For 7 films with (010) faces, the ionisation energy and surface energy were calculated with vdW-DF-cx in SIESTA 5.4.2. The values are given below.

```
crystal,crystal structure,film,ionisation energy (eV),surface energy (J/m²)
ZrO2(010),P2_1/c,10.5 Å,3.5,2.727
CdSb(010),Pbca,4.1 Å,4.5,0.461
Ta2O5(010),Cmmm,13.0 Å,5.5,0.927
ZnWO4(010),P2/c,11.6 Å,7.2,0.656
TiSiO4(010),Cmmm,15.7 Å,7.5,1.495
SiGeO4(010),Cmmm,6.2 Å,8.0,1.214
CaZnF4(010),Cmmm,14.1 Å,8.0,0.649
```

No tendency linking the surface energy to the ionisation energy can be made out from these values.